Films that contain aluminium and their density of states near the Fermi level, surface energy and band gap

Calculations with the unnamed code at the LDA level furnish the density of states near the Fermi level, surface energy and band gap of the 9 films that contain aluminium collected in the following table.

| crystal | crystal structure | film | DOS within 0.2 eV of the Fermi level (states/eV per atom) | surface energy (J/m²) | band gap (eV) |
|---|---|---|---|---|---|
| Al6CuIrMo(100) | I4mm | 4.0 Å | 0.60 | 1.557 | 0.000 |
| AlGaBiAs(11-20) | R3m | 6.3 Å | 0.18 | 0.573 | 0.000 |
| AlCu(010) | C2/m | 4.0 Å | 0.42 | 1.532 | 0.000 |
| HfAl3(100) | I4/mmm | 9.8 Å | 0.38 | 1.933 | 0.000 |
| Al2CoCu(010) | Cmmm | 14.0 Å | 0.71 | 2.240 | 0.000 |
| Al5Ag(001) | P2/m | 13.9 Å | 0.43 | 0.979 | 0.000 |
| Al3GaIn2As6(100) | C2/m | 20.4 Å | 0.35 | 0.687 | 0.000 |
| TiAlO3(11-20) | R3c | 9.8 Å | 0.45 | 1.800 | 0.000 |
| Al2CoNi(110) | P4/mmm | 7.9 Å | 0.58 | 2.139 | 0.000 |

At 2.240 J/m², the surface energy of Al2CoCu(010) is the highest in the table, whereas that of AlGaBiAs(11-20), at 0.573 J/m², is the lowest. In most cases, the crystal with the higher density of states near the Fermi level of a given pair is also the one with the higher surface energy. Compare Al6CuIrMo(100) with HfAl3(100): the density of states near the Fermi level is higher for Al6CuIrMo(100) (0.60 states/eV per atom, against 0.38 states/eV per atom), whereas the surface energy is lower (1.557 J/m², against 1.933 J/m²).